Calculated mean nearest-neighbour distance, formation energy, density and minimum direct gap for crystals of space group P4_2/nmc

Below are the mean nearest-neighbour distance, formation energy, density and minimum direct gap for 9 crystals of space group P4_2/nmc, calculated with r2SCAN as implemented in VASP.

```
crystal  mean nearest-neighbour distance (Å)  formation energy (eV/atom)  density (g/cm³)  minimum direct gap (eV)
TiO2                                    1.89                       -3.25             4.50                    2.923
SnO2                                    2.02                       -1.72             7.29                    1.783
HfO2                                    2.05                       -3.88            10.66                    5.368
ZrO2                                    2.08                       -3.78             6.04                    4.676
Pb2OF2                                  2.35                       -2.14             8.28                    3.396
Zn3As2                                  2.44                       -0.22             5.66                    0.224
ZrS2                                    2.54                       -1.58             4.13                    1.229
Mg3As2                                  2.60                       -0.78             3.13                    1.702
ZrSe2                                   2.68                       -1.29             5.71                    0.844
```

The formation energy and the minimum direct gap broadly run against each other here: where the first is higher, the second is usually smaller. One pair that goes against the trend is Pb2OF2 and TiO2. The formation energy is -2.14 eV/atom for Pb2OF2 and -3.25 eV/atom for TiO2, while the minimum direct gap is 3.396 eV and 2.923 eV, so the minimum direct gap of Pb2OF2 is larger despite its higher formation energy. Looking at the formation energy, the extremes are Zn3As2 at -0.22 eV/atom and HfO2 at -3.88 eV/atom.